# Computed volume per atom, bulk modulus and Fermi velocity for crystals with the rock-salt structure

This table gives calculated volume per atom, bulk modulus and Fermi velocity for 9 crystals with the rock-salt structure. The calculations used PBE and were run in VASP.

```
crystal  volume per atom (Å³)  bulk modulus (GPa)  mean Fermi velocity (×10⁵ m/s)
NdTe                   33.455                51.9                           0.971
TaAs                   18.296               156.3                           5.886
LaSe                   28.423                69.5                           6.517
LaS                    25.385                81.0                           6.774
HgTe                   28.998                47.0                           7.575
AlSb                   23.905                61.9                           8.833
InTe                   31.061                40.1                           9.169
PdSb                   21.361                99.4                          10.485
SnSb                   29.626                51.4                          13.131
```

As a rule, though with some exceptions, the bulk modulus is lower for crystals whose volume per atom is larger. Against this tendency, the bulk modulus of NdTe is higher than that of HgTe, 51.9 GPa as opposed to 47.0 GPa, even though NdTe has the larger volume per atom of the two (33.455 Å³ as opposed to 28.998 Å³). Values of the bulk modulus extend from 156.3 GPa in the case of TaAs to 40.1 GPa in the case of InTe.

Calculations with PBE generally give slightly larger volumes than measurement, and hence slightly lower densities.